Summary of minimum optical phonon frequency, electronic permittivity, band gap and mean nearest-neighbour distance in crystals of three elements

This table covers 8 crystals of three elements. Their minimum optical phonon frequency, electronic permittivity, band gap and mean nearest-neighbour distance were calculated in the unnamed plane-wave code at the PBEsol level.

| crystal | structure | min. optical phonon at Γ (cm⁻¹) | electronic relative permittivity | band gap (eV) | mean nearest-neighbour distance (Å) |
|---|---|---|---|---|---|
| Cs2TeCl6 | Fm-3m | 43.3 | 3.388 | 2.577 | 2.800 |
| CuPN2 | I-42d | 119.7 | 6.879 | 1.765 | 1.757 |
| GaAlN2 | Pmc2_1 | 140.1 | 5.163 | 2.963 | 1.905 |
| AlAgO2 | P3m1 | −48.3 | 5.726 | 1.256 | 1.971 |
| Mg2TeSe | I-42d | 58.5 | 5.273 | 2.254 | 2.632 |
| MgTiO3 | P4mm | 86.8 | 4.221 | 2.868 | 1.875 |
| LaTa3O9 | Pnma | 26.6 | 5.669 | 2.822 | 1.998 |
| Al11InO17 | P6_3/mmc | 36.0 | 3.270 | 3.752 | 1.835 |

As the electronic permittivity rises, the band gap mostly drops, though not in every case. Despite an electronic permittivity of 5.163, higher than the 3.388 of Cs2TeCl6, GaAlN2 has a band gap of 2.963 eV, which is larger than the 2.577 eV of Cs2TeCl6. The electronic permittivity of AlAgO2 is 5.726 and that of LaTa3O9 is 5.669, nearly equal, but the band gaps differ clearly, 1.256 eV versus 2.822 eV. The highest electronic permittivity in the table belongs to CuPN2 (6.879), the lowest to Al11InO17 (3.270). With PBEsol, calculated band gaps tend to fall below the measured values. Where the table lists a negative phonon frequency, read it as imaginary. The structure is then not stable in this form.